**Calculated band gaps of crystals that contain oxygen**

We calculated the band gaps of 18 crystals that contain oxygen with mTASK in VASP. The results are collected in the table below. All structures had first been relaxed with r2SCAN. The properties were then calculated with another method. The column with the mean atomic mass was not calculated. It is obtained from the formula of each crystal.

```json
[
  {"crystal": "V2MoO8", "structure": "Cmm2", "mean atomic mass (u)": 29.62, "band gap (eV)": 1.8},
  {"crystal": "Sc2Ge2O7", "structure": "C2/m", "mean atomic mass (u)": 31.56, "band gap (eV)": 6.3},
  {"crystal": "Mg4SeO3", "structure": "Pm-3m", "mean atomic mass (u)": 28.02, "band gap (eV)": 6.0},
  {"crystal": "Si2GeSnO8", "structure": "Pm", "mean atomic mass (u)": 31.29, "band gap (eV)": 4.2},
  {"crystal": "Y2Ru2O7", "structure": "Fd-3m", "mean atomic mass (u)": 44.72, "band gap (eV)": 0.0},
  {"crystal": "Ba2ZrTiO6", "structure": "P4mm", "mean atomic mass (u)": 50.97, "band gap (eV)": 3.6},
  {"crystal": "Hf3SnO8", "structure": "P-43m", "mean atomic mass (u)": 65.18, "band gap (eV)": 5.7},
  {"crystal": "Ba2TaAlO6", "structure": "Fm-3m", "mean atomic mass (u)": 57.86, "band gap (eV)": 4.8},
  {"crystal": "GaInO3", "structure": "R32", "mean atomic mass (u)": 46.51, "band gap (eV)": 3.3},
  {"crystal": "TiSnO4", "structure": "I-4m2", "mean atomic mass (u)": 38.43, "band gap (eV)": 3.4},
  {"crystal": "HfSnO4", "structure": "P2_1/c", "mean atomic mass (u)": 60.20, "band gap (eV)": 4.5},
  {"crystal": "AlInO3", "structure": "R32", "mean atomic mass (u)": 37.96, "band gap (eV)": 4.4},
  {"crystal": "ScTlCu2O4", "structure": "P-3m1", "mean atomic mass (u)": 55.05, "band gap (eV)": 0.0},
  {"crystal": "Sn4S7O", "structure": "R3m", "mean atomic mass (u)": 59.60, "band gap (eV)": 2.1},
  {"crystal": "La3ZrO", "structure": "Pm-3m", "mean atomic mass (u)": 104.79, "band gap (eV)": 0.0},
  {"crystal": "Si3SnO8", "structure": "C2/m", "mean atomic mass (u)": 27.58, "band gap (eV)": 5.5},
  {"crystal": "TiSi3O8", "structure": "C2/m", "mean atomic mass (u)": 21.68, "band gap (eV)": 3.0},
  {"crystal": "SrMoO4", "structure": "I4_1/a", "mean atomic mass (u)": 41.26, "band gap (eV)": 4.9}
]
```

There is no clear trend linking the band gap to the mean atomic mass in this set of crystals.